**Data on longitudinal speed of sound, transverse speed of sound and Young's modulus for crystals that contain germanium**

For 12 crystals that contain germanium, the longitudinal speed of sound, transverse speed of sound and Young's modulus were calculated with PW91 using VASP 6.6.1 and are given below.

```
crystal      structure  longitudinal speed of sound (km/s)  transverse speed of sound (km/s)  Young's modulus (GPa)
GeTe               R3m                               3.321                             2.008                   57.6
GeSe               R3m                               3.641                             2.164                   61.1
GeSe         rock salt                               4.629                             2.836                  106.6
SiGe5            P-3m1                               5.142                             3.137                  109.4
GeS          rock salt                               5.479                             3.349                  116.4
Si7Ge8Sn         P-4m2                               5.843                             3.547                  123.0
Si6GeSn            R3m                               6.599                             3.950                  126.1
SiGe          wurtzite                               6.198                             3.760                  129.3
ZrPtGe    half-Heusler                               4.731                             2.429                  154.8
Ni3Ge       Cu3Au type                               5.761                             3.032                  216.3
GeSnO4            Cmmm                               7.256                             3.998                  258.5
SiGeO4            Cmmm                               9.475                             5.576                  392.6
```

SiGeO4 has the highest transverse speed of sound in the table at 5.576 km/s, while GeTe has the lowest at 2.008 km/s. Crystals with a higher longitudinal speed of sound tend to have a higher transverse speed of sound as well.

ZrPtGe departs from this trend: its longitudinal speed of sound of 4.731 km/s exceeds the 4.629 km/s of GeSe (rock salt), yet its transverse speed of sound of 2.429 km/s is lower than the 2.836 km/s of GeSe (rock salt). For the 5 crystals that contain silicon, the transverse speed of sound averages 3.994 km/s, compared with 2.831 km/s for the rest.